Calculations with PET-OMAD-S in UPET 0.3.1 yield the volume per atom and formation energy of 13 crystals that contain silicon, which the table collects. Calculations of this kind do not show whether all of these crystals can be made, and some of them exist only on paper.

```
crystal       structure  volume per atom (Å³)  formation energy (eV/atom)
HfTaSi2            Pmmn                16.364                     -0.4333
La2Ru6Si3Ge       P-6m2                16.553                     -0.5797
Si5PbN8              Pm                11.389                     -0.7434
TiSiGe2N4           I-4                12.912                     -0.3904
TiPdPt2Si3Ge         Pm                15.265                     -0.5954
PdSi             I4/mcm                19.230                     -0.4235
HfTa2Si6           C222                14.768                     -0.5831
SiSn3              P3m1                30.641                      0.1086
Si3Ge4Pb          P-43m                23.417                      0.1365
Si9Ge               R3m                20.265                      0.0034
TiPtSiGe         Pmn2_1                15.722                     -0.6005
SiGeP8C4          P-43m                58.340                      1.4412
NbWSi4             Cmme                13.881                     -0.5043
```

As a tendency, the volume per atom is larger in those crystals whose formation energy is higher. The tendency does not hold for TiSiGe2N4 and La2Ru6Si3Ge. Although TiSiGe2N4 has a higher formation energy (-0.3904 eV/atom, compared with -0.5797 eV/atom), its volume per atom is smaller: 12.912 Å³ against 16.553 Å³. The largest volume per atom in the table belongs to SiGeP8C4, the smallest volume per atom to Si5PbN8.